The following table holds calculated ionisation energy, electron affinity and band gap for 7 films that contain titanium. The calculations used HSE06 and were run in VASP 6.6.1. The crystal structures had been relaxed beforehand with PBEsol.

```
crystal           crystal structure                    film  ionisation energy (eV)  electron affinity (eV)  band gap (eV)
TiC(110)                zinc blende                  11.6 Å                    3.88                     3.1           0.80
MgTiIn2N4(11-20)              P-6m2                   8.8 Å                    4.86                     3.6           1.22
BaTiSe3(11-20)                 P3m1                   9.0 Å                    4.37                     2.9           1.51
ZrTiS4(010)                  P2_1/m                   7.3 Å                    6.50                     4.7           1.81
HfTiSeO3(001)                     –  7 Å, Se at the surface                    6.49                     4.3           2.18
ZrTiO4(100)                    C2/m                  10.1 Å                    6.95                     3.5           3.46
TiGe2O6(001)                     C2                  11.6 Å                    9.54                     4.2           5.33
```

The band gap ranges from 0.80 eV for TiC(110) to 5.33 eV for TiGe2O6(001). A larger band gap is, for the most part, accompanied by a higher ionisation energy. BaTiSe3(11-20) and MgTiIn2N4(11-20) depart from this pattern. The band gap is larger for BaTiSe3(11-20) (1.51 eV) than for MgTiIn2N4(11-20) (1.22 eV), yet the ionisation energy of BaTiSe3(11-20), at 4.37 eV, is lower than the 4.86 eV found for MgTiIn2N4(11-20).